# Crystals with the rutile structure: density and lattice parameter a

The values in the table are computed ones: the density and lattice parameter a of 7 crystals with the rutile structure, from PBEsol+D3(BJ) runs in SIESTA.

```
crystal  density (g/cm³)  a (Å)
Na2O                 2.2  5.150
CdF2                 5.5  5.070
Li2S                 1.5  5.168
Na2S                 1.7  5.969
SiO2                 4.3  4.174
GeO2                 6.1  4.433
SnO2                 6.7  4.782
```

There is a tendency in the table: a higher density mostly comes with a smaller lattice parameter a. The tendency does not hold for SnO2 and SiO2. The density of SnO2 is higher, 6.7 g/cm³ compared with 4.3 g/cm³, but its lattice parameter a, 4.782 Å, is larger than that of SiO2, 4.174 Å. The largest lattice parameter a belongs to Na2S (5.969 Å), the smallest lattice parameter a to SiO2 (4.174 Å).